# Elemental crystals and their calculated volume per atom and density

For 8 elemental crystals, the volume per atom and density were obtained from r2SCAN+D4 calculations carried out in GPAW, and the results are compiled below.

```
crystal,volume per atom (Å³),density (g/cm³)
La (hcp),37.55,6.1
Y (hcp),33.19,4.4
Sb (R-3m),30.78,6.6
Ge (P4_32_12),20.56,5.9
Ge (I4_1/amd),18.37,6.6
W (fcc),16.16,18.9
Re (hcp),14.58,21.2
C (P6_3/mmc),5.61,3.6
```

With 21.2 g/cm³, the density of Re is the highest in the set. The lowest density, 3.6 g/cm³, is calculated for C. For the crystals considered here, volume per atom and density vary largely independently of each other. Density is obtained as the mean atomic mass over the volume per atom, and conversion from u/Å³ to g/cm³ is made with a factor of 1.6605.